# Crystals that contain cobalt compared by bulk modulus and elastic constant C11

Here we collect calculated values of the bulk modulus and elastic constant C11 for 10 crystals that contain cobalt. Every value comes from PET-OMat-S calculations run in UPET 0.3.1.

```
crystal     structure  bulk modulus (GPa)  C11 (GPa)
CoCu5Sn6        P-3m1                  76      111.4
Y2CoAg         P4/mmm                  71      122.8
AlCoCu2          P4mm                 151      164.2
GaCo4AuS8       F-43m                 108      169.9
CoRuSi4        P4/mmm                 156      204.5
La2MnCoO6       Fm-3m                 176      242.8
ScMnCoMo         P4mm                 138      281.2
Ti2TaCo8Mo       P3m1                 185      335.5
CoRuSi2        P4/mmm                 223      349.5
Co4WMo          P-6m2                 212      373.4
```

There is a tendency, rather than a strict rule, for a higher elastic constant C11 to accompany a higher bulk modulus. Compare ScMnCoMo with CoRuSi4. The elastic constant C11 is 281.2 GPa for ScMnCoMo and 204.5 GPa for CoRuSi4, so ScMnCoMo has the higher elastic constant C11, but its bulk modulus is lower: 138 GPa against 156 GPa. For the bulk modulus, the extremes are CoRuSi2 (223 GPa) and Y2CoAg (71 GPa), the former being the highest and the latter the lowest.